### Crystals that contain caesium, calculated band gap, refractive index, density and volume per atom

The following band gap, refractive index, density and volume per atom of 11 crystals that contain caesium come from calculations I ran in the unnamed plane-wave code with PBE. The densities are likely slightly too low, since PBE usually gives volumes slightly larger than measured.

```
crystal	band gap (eV)	long-wavelength refractive index	density (g/cm³)	volume per atom (Å³)
Cs2Pb2I3Cl3 (P-4m2)	1.89	2.13	4.254	45.56
CsKSn4Cl10 (I422)	3.05	1.94	3.299	31.50
Cs2PtCl6 (Fm-3m)	2.02	1.71	3.762	33.03
Cs2Rb3KBr6 (Cmmm)	3.98	1.69	3.766	38.24
CsRb3K2Br6 (Cmmm)	3.92	1.68	3.568	36.73
Cs2ZrCl6 (Fm-3m)	3.70	1.66	3.027	34.73
Cs2SnCl6 (Fm-3m)	2.65	1.64	3.184	34.60
Cs2PtF6 (P-3m1)	2.64	1.55	5.198	20.41
CsF (rock salt)	5.28	1.51	4.406	28.62
CsBe2BO3F2 (R32)	5.92	1.51	3.223	14.18
Cs2SiF6 (Fm-3m)	6.86	1.40	3.605	20.88
```

The refractive index ranges from 1.40 for Cs2SiF6 to 2.13 for Cs2Pb2I3Cl3. Where the refractive index is higher, the volume per atom tends to be larger too. The tendency does not hold for CsKSn4Cl10 and CsRb3K2Br6. Although CsKSn4Cl10 has the higher refractive index, 1.94 compared with 1.68, its volume per atom of 31.50 Å³ is smaller than the 36.73 Å³ of CsRb3K2Br6. The 4 crystals that contain fluorine have a mean refractive index of 1.49, against 1.78 for the others.